Here I collect 9 point defects in crystals that contain tellurium and give their distance to the site's neighbours and change in volume per atom, each calculated with r2SCAN+D3(BJ)-ATM using the unnamed plane-wave code.

| crystal | crystal structure | defect | mean distance to neighbours (Å) | change in volume (%) |
|---|---|---|---|---|
| Bi2TeI | R-3m | As-doped, cell of 32 atoms | 2.834 | -2.52 |
| HgTe | zinc blende | Sc-doped, cell of 32 atoms | 2.808 | 0.68 |
| ZnCdTe2 | R3m | 14.3% Al | 2.644 | -0.29 |
| ZnCu2GeTe4 | I-4 | In-doped, cell of 40 atoms | 2.779 | 0.75 |
| ZnTe | zinc blende | C-doped, cell of 32 atoms | 2.441 | -1.60 |
| Bi3Te2S | P-3m1 | Se-doped, cell of 48 atoms | 2.889 | -0.58 |
| Ga2TeS2 | I4_1md | P-doped, cell of 30 atoms | 2.327 | 0.40 |
| BeTe | zinc blende | Sn-doped, cell of 54 atoms | 2.497 | 0.08 |
| ThBaTe4 | C2/m | I-doped, cell of 36 atoms | 3.304 | 0.36 |

The distance to the site's neighbours and the change in volume per atom do not appear to be related in any clear way here. A similar distance to the site's neighbours does not guarantee a similar change in volume per atom. As-doped Bi2TeI has 2.834 Å and Sc-doped HgTe has 2.808 Å, but their changes in volume per atom are -2.52 % and 0.68 %. The distance to the site's neighbours ranges from 2.327 Å for P-doped Ga2TeS2 to 3.304 Å for I-doped ThBaTe4.